**Shear modulus, elastic constant C33, volume per atom and bulk modulus for a set of crystals that contain nitrogen**

This table summarizes shear modulus, elastic constant C33, volume per atom and bulk modulus of 14 crystals that contain nitrogen, as computed at the PET-OMAD-S level with UPET 0.3.1.

\begin{tabular}{lrrrr}
\hline
crystal & shear modulus (GPa) & C33 (GPa) & volume per atom (Å³) & bulk modulus (GPa) \\
\hline
GaIn4As4N (I-4m2) & 29 & 90.07 & 24.12 & 65.96 \\
KN3 (R-3m) & 4 & 44.24 & 20.27 & 16.56 \\
Ga4SbP2N (P-4m2) & 39 & 118.99 & 19.26 & 84.77 \\
TaMoN (P4/nmm) & 160 & 548.55 & 12.12 & 307.13 \\
TaW2MoN4 (P3m1) & 57 & 569.24 & 11.90 & 265.54 \\
AlGa4InN6 (P3m1) & 89 & 349.33 & 11.88 & 170.41 \\
V6PN2 (P312) & 98 & 351.86 & 11.50 & 222.36 \\
Zr2HfNb2N5 (R3m) & 140 & 381.51 & 11.17 & 258.15 \\
Zr2Nb3N5 (R-3m) & 126 & 358.06 & 10.97 & 262.96 \\
Sc2AlInN4 (R-3m) & 116 & 409.39 & 10.79 & 204.47 \\
Hf2TiNb2N5 (I4mm) & 149 & 531.12 & 10.69 & 274.39 \\
Sc4AlN5 (I4/mmm) & 166 & 402.93 & 10.66 & 199.49 \\
Sc3AlN4 (I4/mmm) & 163 & 431.88 & 10.52 & 214.49 \\
NbMo2CN2 (P3m1) & 168 & 648.29 & 10.26 & 316.69 \\
\hline
\end{tabular}

Where the shear modulus is higher, the volume per atom is usually smaller. An exception is TaMoN, whose shear modulus of 160 GPa exceeds that of Sc2AlInN4 (116 GPa), yet whose volume per atom (12.12 Å³) is larger than that of Sc2AlInN4 (10.79 Å³). With 24.12 Å³, the volume per atom of GaIn4As4N is the largest in the set. At the other end, NbMo2CN2 has 10.26 Å³.